For 11 crystals of two elements, we calculated volume per atom, Poisson's ratio and longitudinal speed of sound with SG4 as implemented in VASP 6.6.1, and the results are collected below.

| crystal | structure | volume per atom (Å³) | Poisson's ratio | longitudinal speed of sound (km/s) |
|---|---|---|---|---|
| TeO3 | R-3c | 11.694 | 0.11 | 6.104 |
| HgSe | zinc blende | 29.011 | 0.37 | 2.948 |
| HgS | zinc blende | 25.500 | 0.38 | 3.253 |
| ReO3 | ReO3 type | 13.368 | 0.28 | 7.718 |
| SnO2 | Pbca | 12.763 | 0.31 | 6.301 |
| WMo3 | Fm-3m | 15.463 | 0.30 | 6.098 |
| WMo | CsCl type | 15.562 | 0.29 | 5.772 |
| SnO2 | I4_1/amd | 13.786 | 0.35 | 5.995 |
| SnO2 | rutile | 12.205 | 0.30 | 6.691 |
| W3Mo | Fm-3m | 15.657 | 0.29 | 5.493 |
| Be2C | antifluorite | 6.659 | 0.08 | 14.513 |

The longitudinal speed of sound and the volume per atom tend to move in opposite directions: where the longitudinal speed of sound is higher, the volume per atom is mostly smaller. Look at ReO3 and TeO3 to see that the rule is not strict: ReO3 has a higher longitudinal speed of sound (7.718 km/s against 6.104 km/s), but a larger volume per atom (13.368 Å³ against 11.694 Å³). The volume per atom runs from 6.659 Å³ for Be2C up to 29.011 Å³ for HgSe.